**Table of electron affinity, band gap and ionisation energy for films that contain nitrogen**

The electron affinity, band gap and ionisation energy in this table rest on calculations with LDA in Quantum ESPRESSO and cover 7 films that contain nitrogen. Before these calculations, a relaxation with PBE fixed the crystal structures.

```
crystal	crystal structure	film	electron affinity (eV)	band gap (eV)	ionisation energy (eV)
BN(11-20)	wurtzite	10.2 Å	3.111	3.901	7.0
GaInN2(110)	I-42d	6.8 Å	4.968	0.774	5.7
Sc2GaN3(10-10)	P-3m1	8.2 Å	3.836	0.758	4.6
Ta3N5(001)	Cmcm	5.2 Å	4.870	0.753	5.6
InN(110)	zinc blende	8.9 Å	5.150	0.401	5.6
CdSiN2(11-20)	R3m	9.5 Å	5.055	0.349	5.4
YScN2(110)	P4/mmm	4.7 Å	2.885	0.318	3.2
```

At 7.0 eV, the ionisation energy of BN(11-20) is the highest in the table. The lowest ionisation energy belongs to YScN2(110), with 3.2 eV. A larger band gap generally goes along with a higher ionisation energy in this table, although the trend is not strict. One exception involves Sc2GaN3(10-10) and InN(110). The band gap of Sc2GaN3(10-10) (0.758 eV) exceeds that of InN(110) (0.401 eV), while its ionisation energy (4.6 eV) is lower than that of InN(110) (5.6 eV).